Density and volume per atom of crystals of three elements from calculation

Using MACE 0.3.16 with MACE-MPA-0, the density and volume per atom were calculated for 14 crystals of three elements, and the table below presents them side by side. The mean atomic mass requires no calculation of the crystal at all, since it follows from the formula.

```
crystal    structure  mean atomic mass (u)  density (g/cm³)  volume per atom (Å³)
Hf3SnO8        Pm-3m                 65.18            9.849                  11.0
FeCoB2         I-4m2                 34.10            7.257                   7.8
TaCrC2         P-6m2                 64.24            9.194                  11.6
Ga3AsN2         P3m1                 52.02            5.761                  15.0
AlIn4N5          R3m                 55.63            6.166                  15.0
LaTaO4        P2_1/c                 63.98            7.612                  14.0
InFe3Rh4        Pmmm                 86.75            9.850                  14.6
ZnNiO2          R-3m                 39.02            6.560                   9.9
CrFe2B3         Amm2                 32.69            6.804                   8.0
Ti2Nb3N5       P-6m2                 44.45            7.034                  10.5
ZrVN          Pmn2_1                 52.06            6.542                  13.2
Ti2NbMo3        Cmmm                 79.42            8.093                  16.3
Co3Cu3Sn2       Pmm2                 75.61            9.304                  13.5
Rb2TiCl6       Fm-3m                 47.94            2.635                  30.2
```

- InFe3Rh4 stands out with a density of 9.850 g/cm³, the highest in the table, while the density of Rb2TiCl6, at 2.635 g/cm³, is the lowest.
- On the whole, the mean atomic mass and the density rise together: where the mean atomic mass is higher, the density is mostly higher too, with some exceptions.
- Compare AlIn4N5 with FeCoB2: AlIn4N5 has the higher mean atomic mass, 55.63 u against 34.10 u, while its density of 6.166 g/cm³ is lower than the 7.257 g/cm³ of FeCoB2.
- Density is the mean atomic mass divided by the volume per atom, and this explains why AlIn4N5 is less dense than FeCoB2 despite its heavier atoms. Those atoms take up more room, 15.0 Å³ as opposed to 7.8 Å³, and the larger volume outweighs the higher mass.